**Maximum gap near the Fermi level and maximum atomic spin moment across point defects in crystals that contain sulfur**

The table lists the maximum gap near the Fermi level and maximum atomic spin moment of 12 point defects in crystals that contain sulfur, calculated with WC in SIESTA. Structure relaxation was done separately, with r2SCAN.

```
crystal    crystal structure                                               defect  max. gap near the Fermi level (eV)  max. spin moment of an atom (μB)
PbS                rock salt                    Pb interstitial, cell of 33 atoms                                 0.3                               0.0
CrCuS2                   R3m                     S interstitial, cell of 29 atoms                                 0.4                               2.9
NaCrS2                  R-3m                         Cr vacancy, cell of 27 atoms                                 0.8                               2.8
KNiPS4              P4_2/mnm                          K vacancy, cell of 27 atoms                                 0.8                               0.2
Ga2S3                   P6_1                           As-doped, cell of 30 atoms                                 1.2                               0.4
Ag2SO3                P2_1/c                           Ga-doped, cell of 48 atoms                                 1.3                               0.2
Mg2ZnSe2S              I-4m2                                               20% As                                 1.4                               0.5
NaLuS2                  R-3m                           As-doped, cell of 28 atoms                                 1.5                               0.5
CdS                 wurtzite                                             12.5% Ti                                 1.5                               1.6
MgZn4S5                  R3m                                              6.67% P                                 1.6                               0.6
NaHS                  P2_1/m                     H interstitial, cell of 37 atoms                                 1.9                               0.4
Mg2SeS                   R3m  Mg vacancy (next to 1 S and 3 Se), cell of 31 atoms                                 2.0                               0.6
```

Knowing the maximum atomic spin moment of a crystal in this table says little about its maximum gap near the Fermi level. The maximum atomic spin moment is largest for the S interstitial in CrCuS2 (2.9 μB) and smallest for the Pb interstitial in PbS (0.0 μB).